For 12 crystals that contain oxygen, the maximum atomic spin moment and band gap were calculated with PBEsol+U. The program used was SIESTA 5.4.2. The table below shows the results.

```json
[
  {"crystal": "Li2MnO2", "structure": "P-3m1", "max. spin moment of an atom (μB)": 4.657, "band gap (eV)": 2.5},
  {"crystal": "CrNiO4", "structure": "Pnma", "max. spin moment of an atom (μB)": 1.705, "band gap (eV)": 2.0},
  {"crystal": "NiSnBi2O6", "structure": "R3", "max. spin moment of an atom (μB)": 1.733, "band gap (eV)": 2.4},
  {"crystal": "Sr2NiWO6", "structure": "I4/m", "max. spin moment of an atom (μB)": 1.753, "band gap (eV)": 2.7},
  {"crystal": "V2HgP4O14", "structure": "P-1", "max. spin moment of an atom (μB)": 1.835, "band gap (eV)": 0.9},
  {"crystal": "Sr2LuFeO6", "structure": "Fm-3m", "max. spin moment of an atom (μB)": 2.705, "band gap (eV)": 0.6},
  {"crystal": "V2CdP4O14", "structure": "P-1", "max. spin moment of an atom (μB)": 1.869, "band gap (eV)": 1.4},
  {"crystal": "BiFeO3", "structure": "R3c", "max. spin moment of an atom (μB)": 4.002, "band gap (eV)": 2.0},
  {"crystal": "Li6CoO4", "structure": "P4_2/nmc", "max. spin moment of an atom (μB)": 2.591, "band gap (eV)": 2.4},
  {"crystal": "CoSO4", "structure": "Cmcm", "max. spin moment of an atom (μB)": 2.741, "band gap (eV)": 2.7},
  {"crystal": "HfNiBi2O6", "structure": "R3", "max. spin moment of an atom (μB)": 1.739, "band gap (eV)": 2.5},
  {"crystal": "V2PbP4O14", "structure": "P-1", "max. spin moment of an atom (μB)": 1.850, "band gap (eV)": 1.5}
]
```

Among these crystals, the maximum atomic spin moment ranges from 1.705 μB for CrNiO4 to 4.657 μB for Li2MnO2. There is no clear trend linking the maximum atomic spin moment to the band gap in this set of crystals.

Calculations of this kind do not show whether all of these crystals can be made. Some of them exist only on paper.